This table covers 19 crystals of three elements. Its columns give the band gap, refractive index and birefringence, computed with PBEsol using VASP 6.6.1. The mean atomic mass is not a calculated result. It follows directly from the formula.

```
crystal      structure  band gap (eV)  mean atomic mass (u)  long-wavelength refractive index  birefringence, extraordinary less ordinary index
LiBO2            I-42d           7.13                 12.44                             1.723                                             0.021
SrCaF4            R-3m           6.85                 33.95                             1.517                                             0.000
AlNO4           P3_221           5.51                 17.50                             1.733                                             0.029
Cs4BrCl3         Im-3m           4.92                 89.74                             1.738                                             0.000
K2BrCl            R-3m           4.50                 48.39                             1.584                                            -0.003
Cs2BrCl          P-3m1           4.43                 95.29                             1.607                                             0.000
SrCdF4          P4/mmm           3.95                 46.00                             1.598                                            -0.006
LiScO2            R-3m           3.81                 20.97                             1.941                                            -0.296
SrCd3F8          Pm-3m           3.38                 48.07                             1.645                                             0.000
Mg4SeO3          Pm-3m           3.12                 28.02                             2.049                                             0.000
Rb4HCl3         P4/mmm           3.10                 56.15                             1.581                                            -0.003
NaLiO     half-Heusler           3.02                 15.31                             1.749                                             0.000
ScInO3             R3c           2.82                 41.55                             2.187                                            -0.069
Na5Li3O4         P-43m           2.68                 16.65                             1.760                                             0.000
Li4SO           P4/mmm           2.61                 12.64                             1.914                                             0.010
ZrTiO4           P-4m2           2.37                 33.85                             2.639                                            -0.318
KIO3               R3m           2.10                 42.80                             2.039                                            -0.169
AlAgS2        P6_3/mmc           1.56                 49.74                             2.698                                             0.243
Sr3PCl3          Pm-3m           1.47                 57.17                             2.112                                             0.000
```

In the table, AlAgS2 has the highest refractive index. That value is 2.698. At the other end sits SrCaF4, with 1.517. Put the band gap next to the refractive index. Where the band gap is larger, the refractive index is mostly lower. Not every pair follows this. For Cs4BrCl3, the band gap is 4.92 eV, above the 3.10 eV of Rb4HCl3. But the refractive index of Cs4BrCl3 is 1.738, which is higher than the 1.581 of Rb4HCl3. Here is another exception. LiBO2 has the larger band gap, 7.13 eV against 4.50 eV for K2BrCl. Still, its refractive index is higher: 1.723 against 1.584. 3 of the crystals contain fluorine. Their average refractive index comes to 1.587. The other crystals average 1.941.